We calculated change in volume per atom and maximum gap near the Fermi level for 10 point defects in crystals that contain antimony with r2SCAN+rVV10, using the unnamed plane-wave code, and put the results in the table below.

| crystal | crystal structure | defect | change in volume (%) | max. gap near the Fermi level (eV) |
|---|---|---|---|---|
| FeSbO4 | Cmmm | F-doped, cell of 24 atoms | 1.6 | 1.137 |
| Ti2GaPt2Sb | I-42d | Sc-doped, cell of 24 atoms | 1.2 | 0.889 |
| Sb2Te3 | R-3m | Mg-doped, cell of 35 atoms | −1.2 | 0.539 |
| Bi3SbTe5Se | Cm | Pb-doped, cell of 40 atoms | 0.0 | 0.497 |
| GeSb2Se4 | R3m | Ga-doped, cell of 28 atoms | 1.0 | 0.421 |
| SnSb2Te2Se2 | R3m | Al-doped, cell of 28 atoms | −1.9 | 0.290 |
| SnSb2Te4 | R-3m | 25% Ga | −2.5 | 0.263 |
| SnSb4Te7 | P-3m1 | Ge-doped, cell of 36 atoms | −1.6 | 0.248 |
| GeSb4Te7 | P-3m1 | Si-doped, cell of 48 atoms | −1.8 | 0.234 |
| GeSb2Te4 | R3m | Ru-doped, cell of 28 atoms | −3.3 | 0.215 |

Of all the crystals listed, F-doped FeSbO4 comes out with the largest maximum gap near the Fermi level, 1.137 eV, while Ru-doped GeSb2Te4 has the smallest, 0.215 eV. There's a general trend here: the larger the maximum gap near the Fermi level, the larger the change in volume per atom, more or less. It doesn't hold for Mg-doped Sb2Te3 compared with Ga-doped GeSb2Se4. Its maximum gap near the Fermi level is larger (0.539 eV against 0.421 eV), yet its change in volume per atom, at −1.2 %, is smaller than that of Ga-doped GeSb2Se4, at 1.0 %. Likewise, for Al-doped SnSb2Te2Se2 and Ge-doped SnSb4Te7 the maximum gap near the Fermi level is larger for Al-doped SnSb2Te2Se2 (0.290 eV vs. 0.248 eV), while the change in volume per atom of Al-doped SnSb2Te2Se2 is smaller, −1.9 % against −1.6 %. Averaged over the 7 crystals that contain tellurium, maximum gap near the Fermi level comes to 0.327 eV. For all the others it's 0.816 eV.